# Formation energy and density in a set of crystals of space group P4mm

We calculated the formation energy and density of 10 crystals of space group P4mm with r2SCAN in GPAW, and the table collects the results.

| crystal | formation energy (eV/atom) | density (g/cm³) |
|---|---|---|
| ZrTiPb2O6 | −2.6236 | 7.832 |
| NaSr2SiBr | −0.8067 | 2.341 |
| YMg2PC | −0.6235 | 3.268 |
| Cu3S2 | −0.1788 | 5.544 |
| ZrTiGe2O6 | −2.3481 | 4.811 |
| Hf2TiMoN4 | −1.4736 | 10.627 |
| NaSr2SiCl | −0.8679 | 2.003 |
| NaSr2SiI | −0.7048 | 2.699 |
| TaWMo2N2 | −0.5235 | 13.315 |
| BaCa2AsP | −1.2262 | 2.940 |

Sorting the crystals by density gives no clear pattern in their formation energy. The density ranges from 2.003 g/cm³ for NaSr2SiCl to 13.315 g/cm³ for TaWMo2N2.